The table covers 11 films that contain caesium. Each row gives the mean nearest-neighbour distance and surface energy as calculated with r2SCAN in VASP.

| crystal | crystal structure | film | mean nearest-neighbour distance (Å) | surface energy (J/m²) |
|---|---|---|---|---|
| CsNa2Bi(110) | Heusler | 8.6 Å | 3.4050 | 0.3 |
| Cs2PtI6(111) | Fm-3m | 13.0 Å | 2.9926 | 0.1 |
| CsKF2(110) | P4/mmm | 5.7 Å | 2.6979 | 0.1 |
| Cs2WCl6(110) | Fm-3m | 10.7 Å | 2.6445 | 0.1 |
| Cs2S3(100) | Cmc2_1 | 11.4 Å | 2.6233 | 0.2 |
| CsGeCl3(11-20) | R3m | 7.7 Å | 2.5742 | 0.1 |
| CsGaS2(001) | C2/c | 5.5 Å | 2.5115 | 0.4 |
| Cs2PtC2(11-20) | P-3m1 | 8.6 Å | 2.1545 | 0.3 |
| CsSbF6(11-20) | R-3 | 3.8 Å | 2.0395 | 0.1 |
| CsO2(001) | I4/mmm | 17.9 Å | 1.8727 | 0.1 |
| CsClO4(001) | F-43m | 16.2 Å | 1.7566 | 0.1 |

For this set, knowing the surface energy tells you little about the mean nearest-neighbour distance. The mean nearest-neighbour distance ranges from 1.7566 Å for CsClO4(001) up to 3.4050 Å for CsNa2Bi(110).